Calculations with VASP 6.6.1 at the RPBE level supply the ionisation energy, band gap and electron affinity of the 7 films that contain tin assembled in the table. Structural relaxation preceded the calculations and was performed with PBE.

```
crystal         crystal structure             film  ionisation energy (eV)  band gap (eV)  electron affinity (eV)
Tl2SnCl6(111)               Fm-3m           17.8 Å                   7.268           2.67                    4.59
Rb2SnF6(10-10)              P-3m1           10.7 Å                   7.278           5.46                    1.82
SnO2(100)                P4_2/nmc           14.4 Å                   6.492           0.39                    6.11
Ge3Sn(11-20)                  R3m  6.4 Å, H-capped                   4.600           1.00                    3.60
GeSn2C(11-20)                 R3m            4.0 Å                   4.411           0.53                    3.88
Si3GeSn2(100)                Imm2  6.2 Å, H-capped                   4.541           0.95                    3.59
SnF2(001)                P4_12_12            6.4 Å                   5.480           2.91                    2.57
```

The data suggest that the band gap is generally smaller in crystals whose electron affinity is larger. A counterexample is provided by Tl2SnCl6(111), whose electron affinity is larger than that of Si3GeSn2(100) (4.59 eV against 3.59 eV) while its band gap is larger (2.67 eV against 0.95 eV). The electron affinity spans the range from 1.82 eV for Rb2SnF6(10-10) to 6.11 eV for SnO2(100).